## A comparison of volume per atom, formation energy, density of states at the Fermi level and density across crystals of space group Cmmm

The following table lists 8 crystals of space group Cmmm together with their volume per atom, formation energy, density of states at the Fermi level and density, values that were obtained from PBE calculations carried out in Quantum ESPRESSO.

| crystal | volume per atom (Å³) | formation energy (eV/atom) | DOS at the Fermi level (states/eV per atom) | density (g/cm³) |
|---|---|---|---|---|
| TiNb | 17.6 | 0.0354 | 1.8 | 6.650 |
| VMoSi2 | 13.8 | −0.1626 | 0.8 | 6.117 |
| NbVSi2 | 14.5 | −0.2959 | 0.7 | 5.733 |
| HfVSi2 | 15.3 | −0.3037 | 0.5 | 7.762 |
| ZrVSi2 | 15.4 | −0.3569 | 0.5 | 5.330 |
| TiVSi2 | 13.8 | −0.4059 | 0.7 | 4.661 |
| VRuO4 | 10.2 | −1.6594 | 0.6 | 5.843 |
| VWO4 | 10.8 | −2.1459 | 0.4 | 7.638 |

Within this set, TiNb has the highest density of states at the Fermi level, at 1.8 states/eV per atom, whereas VWO4 has the lowest density of states at the Fermi level, at 0.4 states/eV per atom. On the whole, crystals with a higher formation energy also tend to have a higher density of states at the Fermi level, although the tendency is not without exceptions. An exception can be seen in HfVSi2 compared with TiVSi2, since HfVSi2 has a higher formation energy (−0.3037 eV/atom as opposed to −0.4059 eV/atom) but a lower density of states at the Fermi level (0.5 states/eV per atom as opposed to 0.7 states/eV per atom).